## Calculated band gap and density of crystals of space group P3m1

This table gives calculated values of the band gap and density for 15 crystals of space group P3m1, with every calculation done in CP2K at the PBE+D3 level.

| crystal | band gap (eV) | density (g/cm³) |
|---|---|---|
| CdHgO2 | 0.0 | 8.081 |
| Al2In4Sb3N3 | 0.0 | 5.564 |
| Ga2InSbP2 | 0.0 | 4.780 |
| GaInSbAs | 0.0 | 5.337 |
| AlGaInSb3 | 0.0 | 5.025 |
| Hg2TeS | 0.0 | 7.586 |
| AlGaSbAs | 0.0 | 4.572 |
| CaGaSiH | 0.2 | 3.419 |
| Zn3HgTe4 | 0.5 | 6.172 |
| Al3SbAsP | 0.6 | 3.513 |
| SrAlSiH | 0.7 | 3.177 |
| ZnSiN2 | 0.8 | 4.744 |
| Ga3AsP2 | 1.0 | 4.448 |
| SiC3 | 1.3 | 3.293 |
| Al2GaN3 | 2.9 | 4.230 |

In most cases, the crystals with a higher density are the ones whose band gap is smaller, so the two properties tend to change in opposite directions. When Zn3HgTe4 and AlGaSbAs are compared, the tendency is reversed: Zn3HgTe4 has the higher density, 6.172 g/cm³ against 4.572 g/cm³, yet its band gap is larger, 0.5 eV against 0.0 eV. A mean density of 7.280 g/cm³ is found for the 3 crystals that contain mercury, against 4.342 g/cm³ for all the others.